Listed below are 10 films that contain phosphorus with their electron affinity, ionisation energy and minimum direct gap, calculated in GPAW at the HSE06@PBE level. The geometries had been relaxed with PBE before the present calculations.

```
crystal         crystal structure                    film  electron affinity (eV)  ionisation energy (eV)  minimum direct gap (eV)
LiPN2(110)                  I-42d                   4.8 Å                     2.3                   6.623                      4.3
AgPS3(110)                   C2/m                   5.7 Å                     3.7                   6.498                      2.8
GaP(11-20)               wurtzite                   5.8 Å                     4.3                   6.112                      2.2
AlIn3P4(010)                   Cm                   4.1 Å                     3.4                   5.991                      2.7
AlGa2AsPN(010)                  –  7 Å, As at the surface                     3.4                   5.919                      2.5
Mg2PBr(11-20)                 R3m                   4.2 Å                     3.3                   5.838                      2.9
AlGaInP3(010)                Imm2                   8.0 Å                     3.8                   5.809                      2.3
Ga2PN(11-20)                    –   8 Å, N at the surface                     4.0                   5.767                      1.8
Al2GaAs2P(100)              I-4m2                   6.0 Å                     4.8                   5.707                      1.3
GaIn2P3(100)                I-4m2                   6.1 Å                     4.4                   5.607                      1.6
```

The electron affinity ranges from 2.3 eV for LiPN2(110) to 4.8 eV for Al2GaAs2P(100). Across the table, the electron affinity mostly decreases as the minimum direct gap increases. The tendency does not hold for AgPS3(110) compared with AlGa2AsPN(010). Although the minimum direct gap of AgPS3(110) is larger, at 2.8 eV against 2.5 eV, its electron affinity of 3.7 eV is larger than the 3.4 eV of AlGa2AsPN(010). The mean electron affinity is 4.1 eV among the 6 crystals that contain gallium and 3.2 eV among the others.